# Table of lattice parameter a, Young's modulus and transverse speed of sound: crystals of space group P3m1 that contain tellurium

For 9 crystals of space group P3m1 that contain tellurium we have calculated the lattice parameter a, Young's modulus and transverse speed of sound with LDA, and the runs were done in CP2K. The results are tabulated below.

\begin{tabular}{lrrr}
\hline
crystal & a (Å) & Young's modulus (GPa) & transverse speed of sound (km/s) \\
\hline
ZnCdTeSe & 4.26 & 54.6 & 1.873 \\
Zn4TeSe3 & 4.02 & 75.8 & 2.273 \\
Cd2HgTe3 & 4.57 & 39.4 & 1.478 \\
Zn2CdTe3 & 4.35 & 56.3 & 1.903 \\
CdHgTeS & 4.33 & 39.5 & 1.457 \\
Ge2SnTe3 & 4.23 & 74.2 & 2.180 \\
HgCdTe2 & 4.56 & 38.7 & 1.429 \\
ZnCd2Te3 & 4.45 & 47.1 & 1.725 \\
Zn2TeSe & 4.10 & 71.9 & 2.197 \\
\hline
\end{tabular}

There is a general tendency in the table for a higher Young's modulus to go with a smaller lattice parameter a, although it does not hold for every pair. Compare Cd2HgTe3 and HgCdTe2. Although Cd2HgTe3 has the higher Young's modulus (39.4 GPa, with 38.7 GPa for HgCdTe2), its lattice parameter a is larger, at 4.57 Å against 4.56 Å.

Of the crystals listed, Cd2HgTe3 has the largest lattice parameter a, at 4.57 Å, whilst Zn4TeSe3 has the smallest, at 4.02 Å. Taking only the 6 crystals that contain cadmium gives a mean lattice parameter a of 4.42 Å. The rest of the table gives 4.12 Å.